Using GPAW at the PBE+D3(BJ) level, we obtain the mean nearest-neighbour distance and lattice parameter b of 13 crystals of space group P2/m, listed in the table.

```
crystal     mean nearest-neighbour distance (Å)  b (Å)
ScCuCl4                                   2.479   3.63
GeSnS4                                    2.462   3.54
ZrSnSe2S2                                 2.619   3.70
ZrHf2TaSe8                                2.641   3.64
ZrHfTi2S8                                 2.451   3.50
Hf3TiS8                                   2.492   3.56
Sb4Te3S3                                  2.764   4.07
Bi4Te3Se3                                 2.967   4.26
HfPtSe4                                   2.575   3.74
Ga2Te2ICl                                 2.487   4.12
CaMgCl4                                   2.551   3.84
InAgI2Br2                                 2.801   4.19
HfNbSe4                                   2.616   3.55
```

Among the crystals, Bi4Te3Se3 reaches the largest mean nearest-neighbour distance with 2.967 Å, while ZrHfTi2S8 shows the smallest mean nearest-neighbour distance with 2.451 Å. The table shows a tendency for the lattice parameter b to increase with the mean nearest-neighbour distance. A case that does not fit is the comparison of ZrHf2TaSe8 (mean nearest-neighbour distance 2.641 Å, lattice parameter b 3.64 Å) with Ga2Te2ICl (mean nearest-neighbour distance 2.487 Å, lattice parameter b 4.12 Å), where the larger mean nearest-neighbour distance is accompanied by a smaller lattice parameter b.